The substitution energy and change in volume per atom of 13 germanium-doped crystals were computed at the PET-OMAD-S level with UPET 0.3.1. The table below collects the results.

| crystal | crystal structure | defect | substitution energy (eV) | change in volume (%) |
|---|---|---|---|---|
| MoN | P6_3mc | Ge-doped, cell of 32 atoms | 3.768 | 0.931 |
| B | R-3m | Ge-doped, cell of 48 atoms | 3.033 | 3.268 |
| Al2PN | R3m | Ge-doped, cell of 28 atoms | 1.869 | 0.193 |
| BP | Imm2 | Ge-doped, −1.2% biaxial strain in the (110) plane, cell of 32 atoms | 1.835 | 0.423 |
| Ga2InP3 | Cm | Ge-doped, −3.6% biaxial strain in the (11-20) plane, cell of 24 atoms | 1.309 | 0.611 |
| Pb6SeS5 | P2/m | Ge-doped, cell of 24 atoms | 0.759 | −1.342 |
| Ga2BP3 | Pm | Ge-doped, cell of 24 atoms | 0.670 | −0.049 |
| InAs | zinc blende | Ge-doped, cell of 32 atoms | 0.632 | −0.990 |
| Ca2AlCd2As | P-6 | Ge-doped, cell of 36 atoms | 0.417 | −0.182 |
| Ru4AsP | P4mm | Ge-doped, cell of 24 atoms | −0.087 | −0.138 |
| Ba3SrSi8 | R32 | Ge-doped, cell of 24 atoms | −0.171 | 0.592 |
| Ti2AlN | P6_3/mmc | Ge-doped, cell of 32 atoms | −0.330 | −0.509 |
| AlGa3In2N6 | Cm | Ge-doped, cell of 36 atoms | −0.694 | −1.876 |

The largest change in volume per atom was found for Ge-doped B, at 3.268 %. The smallest change in volume per atom belonged to Ge-doped AlGa3In2N6, at −1.876 %. Crystals with a higher substitution energy mostly had a larger change in volume per atom as well. Against this tendency, the change in volume per atom of Ge-doped Pb6SeS5 (−1.342 %) was smaller than that of Ge-doped Ba3SrSi8 (0.592 %), even though its substitution energy was higher (0.759 eV against −0.171 eV). Of the entries, 3 contain boron. Their mean change in volume per atom was 1.214 %, compared with −0.271 % for the others.